For 6 films with (11-20) faces, the maximum atomic spin moment, mean nearest-neighbour distance and surface energy were calculated with PBEsol using VASP, and the results are collected below.

| crystal | crystal structure | film | max. spin moment of an atom (μB) | mean nearest-neighbour distance (Å) | surface energy (J/m²) |
|---|---|---|---|---|---|
| VC(11-20) | WC type | 5.6 Å | 0.1 | 1.9525 | 2.808 |
| LiCrPBr(11-20) | P3m1 | 3.5 Å | 2.9 | 2.3872 | 0.556 |
| CoPd(11-20) | R-3m | 5.3 Å | 2.0 | 2.4320 | 2.067 |
| NiPt(11-20) | R-3m | 5.4 Å | 0.9 | 2.4933 | 2.412 |
| Cr2SbTe(11-20) | P-6m2 | 6.0 Å | 3.3 | 2.6508 | 1.045 |
| RbGdSe2(11-20) | R-3m | 8.4 Å | 6.8 | 2.9178 | 0.557 |

Crystals with a larger mean nearest-neighbour distance mostly have a larger maximum atomic spin moment as well. NiPt(11-20) and LiCrPBr(11-20) go against this: NiPt(11-20) has a mean nearest-neighbour distance of 2.4933 Å and LiCrPBr(11-20) one of 2.3872 Å, but the maximum atomic spin moment is 0.9 μB for NiPt(11-20) and 2.9 μB for LiCrPBr(11-20), so that of NiPt(11-20) is smaller. RbGdSe2(11-20) has the largest mean nearest-neighbour distance in the table, at 2.9178 Å, and VC(11-20) the smallest, at 1.9525 Å.